All values of mean nearest-neighbour distance, elastic constant C13 and density in this table come from PET-OMat-S calculations performed with UPET 0.3.1 on 13 crystals of space group P-6m2.

```
crystal        mean nearest-neighbour distance (Å)  C13 (GPa)  density (g/cm³)
NiRu3                                       2.5959      155.0           11.405
FePd9                                       2.7246      111.0           11.159
CoCu6Pt                                     2.5595      100.0           10.699
CuPd2Sn                                     2.6311       90.4            8.948
Zr3Hf2In                                    3.1381       56.5            8.928
Co3Ge2                                      2.3411      103.1            8.224
Fe2GeSn                                     2.5265       42.4            7.722
SrAlPt                                      2.7973       36.4            6.840
Ni2PI                                       2.4554       66.9            6.814
Al2Ni7Si2                                   2.3395       84.1            6.637
MgMn6Al2GaAs3                               2.5576       32.0            6.250
Rb2HfCdS4                                   2.6492        7.7            3.796
Ca3SeS2                                     2.8815       26.6            2.967
```

There is a general tendency for the elastic constant C13 to be higher where the density is higher. This does not hold for Fe2GeSn compared with Al2Ni7Si2. With a higher density, 7.722 g/cm³ versus 6.637 g/cm³, Fe2GeSn nonetheless has a lower elastic constant C13, 42.4 GPa versus 84.1 GPa.